Calculated band gap and electron affinity of films that contain gallium

For 9 films that contain gallium I ran PBEsol calculations in GPAW. The table shows the resulting band gap and electron affinity. For the structures I used r2SCAN relaxations done in advance, with a different method from the one used here.

| crystal | crystal structure | film | band gap (eV) | electron affinity (eV) |
|---|---|---|---|---|
| GaAs(110) | zinc blende | 6.1 Å | 0.276 | 4.7 |
| GaAlAs2(100) | Pmn2_1 | 6.0 Å | 0.367 | 4.8 |
| Al3Ga2P5(010) | Cm | 5.8 Å | 0.418 | 5.1 |
| Ga6As5P(010) | Cm | 11.9 Å | 0.942 | 4.0 |
| Al2GaAsP2(010) | Imm2 | 7.8 Å | 1.190 | 4.2 |
| GaInAs2(11-20) | P3m1 | 8.3 Å | 1.281 | 3.8 |
| AlGaInP3(010) | Cm | 7.9 Å | 1.385 | 4.0 |
| GaInTeS2(010) | Imm2 | 7.5 Å | 1.891 | 3.1 |
| Ga2O3(0001) | R-3c | 9.0 Å | 2.805 | 4.1 |

Ga2O3(0001) has the largest band gap in the table at 2.805 eV, and GaAs(110) has the smallest band gap at 0.276 eV. Crystals with a larger electron affinity mostly have a smaller band gap, though not in every case. I'd point to Ga2O3(0001) and GaInAs2(11-20) as one exception. The electron affinity is 4.1 eV for Ga2O3(0001) and 3.8 eV for GaInAs2(11-20), while the band gap is 2.805 eV for Ga2O3(0001) and 1.281 eV for GaInAs2(11-20), so the band gap of Ga2O3(0001) is larger despite its larger electron affinity. Al3Ga2P5(010) and GaAs(110) break the trend as well. Al3Ga2P5(010) has the larger electron affinity of the two (5.1 eV vs. 4.7 eV), but its band gap of 0.418 eV is larger than the 0.276 eV I get for GaAs(110).